We calculated the work function and mean nearest-neighbour distance of 6 films that contain iron with r2SCAN, using VASP. The table shows the results.

```
crystal,crystal structure,film,work function (eV),mean nearest-neighbour distance (Å)
FeB2(100),Pnma,11.9 Å,5.219,1.80
GaFe(110),CsCl type,6.1 Å,4.441,2.54
TiFe(110),CsCl type,16.5 Å,4.500,2.50
FePdTe2(10-10),P-3m1,10.3 Å,4.938,2.73
NbFeSb(110),half-Heusler,10.4 Å,4.092,2.47
Zr2Fe(101),I4/mcm,6.3 Å,3.803,2.51
```

No clear connection between the mean nearest-neighbour distance and the work function can be seen in this table. FeB2(100) has the largest work function in the table, 5.219 eV, and Zr2Fe(101) has the smallest, 3.803 eV.